Table: mean nearest-neighbour distance, band gap, formation energy and lattice parameter c of crystals of space group R-3m that contain chlorine

Entries: 6 crystals of space group R-3m that contain chlorine. Columns: mean nearest-neighbour distance, band gap, formation energy and lattice parameter c, as calculated with LDA in SIESTA 5.4.2.

| crystal | mean nearest-neighbour distance (Å) | band gap (eV) | formation energy (eV/atom) | c (Å) |
|---|---|---|---|---|
| Zn3CdCl8 | 2.461 | 4.04 | -1.319 | 16.9826 |
| HfCl | 2.565 | 0.00 | -1.574 | 25.8035 |
| LiAgCl2 | 2.570 | 2.61 | -1.317 | 18.3154 |
| ZrCl | 2.590 | 0.00 | -1.612 | 25.9427 |
| K2BrCl | 3.093 | 4.63 | -2.184 | 21.6390 |
| Ba2PCl | 3.165 | 1.08 | -1.901 | 21.9463 |

Of all entries, ZrCl has the largest lattice parameter c at 25.9427 Å, while Zn3CdCl8 has the smallest at 16.9826 Å. Crystals with a larger band gap mostly have a smaller lattice parameter c. K2BrCl and Zn3CdCl8 run against this: K2BrCl has the larger band gap (4.63 eV against 4.04 eV), yet its lattice parameter c is larger, 21.6390 Å against 16.9826 Å.